### Summary of minimum direct gaps for crystals that contain aluminium

This memo covers 15 crystals that contain aluminium. Their minimum direct gaps were calculated with GPAW using PBE+D3, and the results are tabulated below. The crystal structures were relaxed beforehand with PBE+D3(BJ). The mean atomic mass is not a calculated result: it follows directly from the chemical formula.

```
crystal,structure,minimum direct gap (eV),mean atomic mass (u)
AlHO2,Cmc2_1,5.523,15.0
AlB3N4,Imm2,2.956,14.4
AlB3N4,Pmm2,2.813,14.4
AlB2N3,Amm2,2.654,15.1
AlB3N4,P-6m2,2.486,14.4
Al4Se3S,P3m1,2.215,47.1
Al6Se5S,Cm,1.563,49.1
Al6PN5,P-6m2,1.455,21.9
Al4TeSe2S,P3m1,1.367,53.2
Al4Te2SeS,P3m1,1.310,59.3
AlBPN,P-6m2,0.914,20.7
AlB3P4,Imm2,0.895,22.9
AlB3As4,Imm2,0.715,44.9
Al2GaInSe6,Cm,0.674,71.2
Al2SbBr,Cm,0.527,63.9
```

AlHO2 shows the largest minimum direct gap in the table, at 5.523 eV, whilst Al2SbBr shows the smallest, at 0.527 eV. There is a general tendency for the minimum direct gap to be smaller where the mean atomic mass is higher. Al4Se3S and AlBPN are an exception: the mean atomic mass of Al4Se3S is higher (47.1 u against 20.7 u), but its minimum direct gap of 2.215 eV is larger than that of AlBPN (0.914 eV). Al6Se5S and AlB3P4 are a further exception: Al6Se5S has the higher mean atomic mass (49.1 u against 22.9 u), yet its minimum direct gap, at 1.563 eV, is larger than that of AlB3P4 at 0.895 eV. AlHO2 and AlB2N3 have nearly the same mean atomic mass (15.0 u and 15.1 u) but clearly different minimum direct gaps (5.523 eV and 2.654 eV). The minimum direct gap decreases steadily down the group: AlB3N4 (Imm2) 2.956 eV, AlB3P4 0.895 eV, AlB3As4 0.715 eV.